**Point defects in crystals that contain oxygen, with calculated distance to the site's neighbours and maximum gap near the Fermi level**

This entry recorded the distance to the site's neighbours and maximum gap near the Fermi level of 20 point defects in crystals that contain oxygen. All values were calculated at the PBEsol level with Quantum ESPRESSO 7.5.

```
crystal     crystal structure                                                             defect  mean distance to neighbours (Å)  max. gap near the Fermi level (eV)
La2O3                   P-3m1                                                           16.7% Si                             3.31                               0.705
Sr2ZrTiO6                I4/m                                                             25% La                             2.80                               3.078
SrTiO3       cubic perovskite                                         La-doped, cell of 40 atoms                             2.71                               2.064
ZrTi2Pb3O9               Pmm2                                         Sb-doped, cell of 30 atoms                             2.55                               2.248
HfWO5                  Pmc2_1                                                              10% P                             2.40                               0.668
Na3BiO4                  Cmmm                   12.5% N, −0.8% biaxial strain in the (001) plane                             2.38                               1.434
Sr2TaAlO6               Fm-3m                                                            8.33% S                             2.37                               2.674
LaYO3                   P-3m1                                                            5.56% N                             2.28                               3.242
MgO                 rock salt                                                            6.25% F                             2.22                               4.081
ZrTiO4                  I-4m2  Bi-doped, −1% biaxial strain in the (001) plane, cell of 30 atoms                             2.19                               1.317
NaScO2                   R-3m                   25% Hf, +4.5% biaxial strain in the (0001) plane                             2.15                               4.072
HfTi3O8                    P2                                                            6.25% F                             2.14                               2.836
Na2TaNbO6                  R3                                         Hf-doped, cell of 40 atoms                             2.07                               4.213
LiNbO2               P6_3/mmc                                         Mg-doped, cell of 32 atoms                             2.07                               1.658
TaNbO5                     Pm                                                               5% N                             2.07                               0.928
AlAgSiO4                  I-4                                         Sn-doped, cell of 35 atoms                             2.05                               1.233
AlBiO3                    R3c                                                           12.5% Sn                             2.04                               2.547
SrTi2PbO6                Pmm2                                                            8.33% N                             2.01                               1.205
TiSiO4                   P2/c                                                            12.5% N                             1.89                               0.895
GeO2                 P4_12_12                                                           12.5% Ga                             1.84                               3.273
```

Of the crystals listed, La2O3 with 16.7% Si had the largest distance to the site's neighbours, 3.31 Å, and GeO2 with 12.5% Ga had the smallest distance to the site's neighbours, 1.84 Å. The maximum gap near the Fermi level of a crystal here gave no useful indication of its distance to the site's neighbours.